Calculations with PBEsol+D3 in SIESTA 5.4.2 give the mean nearest-neighbour distance and band gap of 10 crystals that contain arsenic. The table collects the results. The column for mean atomic mass is taken from the formula alone, not from the calculations.

| crystal | structure | mean nearest-neighbour distance (Å) | mean atomic mass (u) | band gap (eV) |
|---|---|---|---|---|
| Ga2AsP | P-4m2 | 2.389 | 61 | 1.2 |
| Al2InAsP2 | I-4m2 | 2.423 | 51 | 1.4 |
| GaAlAs2 | R3m | 2.457 | 62 | 0.9 |
| GaInAs2 | R3m | 2.503 | 84 | 0.0 |
| In3AsP2 | Imm2 | 2.559 | 80 | 0.4 |
| AlIn6As7 | R3m | 2.594 | 89 | 0.0 |
| GaIn3Sb2As2 | P-4m2 | 2.655 | 101 | 0.0 |
| In4SbAs3 | Amm2 | 2.658 | 101 | 0.0 |
| Ba4As2O | I4/mmm | 2.867 | 102 | 0.7 |
| Ca2AsBr | R-3m | 2.918 | 59 | 1.4 |

On the whole, the band gap is smaller where the mean atomic mass is higher. This is a tendency, not a law. Ba4As2O is an exception. Its mean atomic mass is higher than that of GaInAs2 (102 u against 84 u). Yet its band gap, 0.7 eV, is larger than that of GaInAs2, 0.0 eV.

On average, the band gap is 0.3 eV for the 6 crystals that contain indium, and 1.1 eV for the rest. Compare In4SbAs3 and Ba4As2O. Their mean atomic mass is nearly the same, 101 u and 102 u. Their band gap, however, differs clearly: 0.0 eV and 0.7 eV.